### A table of outward shift of the neighbours, gap between filled and empty levels and maximum shift of a host atom for point defects in crystals that contain cadmium

We calculated the outward shift of the neighbours, gap between filled and empty levels and maximum shift of a host atom for 10 point defects in crystals that contain cadmium, using PBE in VASP, and collected the results in the table that follows.

```
crystal     crystal structure                                                      defect  mean outward shift of neighbours (Å)  gap between filled and empty levels (eV)  max. shift of a host atom (Å)
BeCdSi2P4                 I-4                         Si-on-Be antisite, cell of 32 atoms                                   0.1                                     0.000                           0.06
CdAl2O4                spinel                                Cd vacancy, cell of 27 atoms                                   0.0                                     0.000                           0.07
MgCd3SeS3                 R3m  Se-on-S antisite (next to 1 Cd and 3 Mg), cell of 32 atoms                                   0.1                                     0.971                           0.09
MgZnCd2Te4                I-4                         Mg-on-Zn antisite, cell of 32 atoms                                   0.1                                     1.198                           0.10
Mg2Zn2CdO5                R3m           Cd-on-Zn antisite (site 2 of 2), cell of 30 atoms                                   0.2                                     0.437                           0.20
In2CdO4                spinel                                In vacancy, cell of 27 atoms                                   0.2                                     0.000                           0.27
CdTe                 wurtzite                         Te-on-Cd antisite, cell of 36 atoms                                   0.2                                     0.360                           0.28
Li2ZnCdP2                 R3m   P vacancy (next to 3 Cd, 4 Li and 1 Zn), cell of 23 atoms                                   0.0                                     0.000                           0.29
Cd5HgTe3S3                 Pm                  Cd vacancy (site 2 of 5), cell of 23 atoms                                  -0.3                                     0.299                           1.24
HgCdSe2                  P3m1        Se vacancy (next to 3 Cd and 1 Hg), cell of 35 atoms                                  -0.2                                     0.206                           1.97
```

In this table the outward shift of the neighbours and the gap between filled and empty levels don't show any clear relation to each other. Averaged over the 3 crystals that contain magnesium, the gap between filled and empty levels is 0.869 eV. For the remaining ones it is 0.124 eV.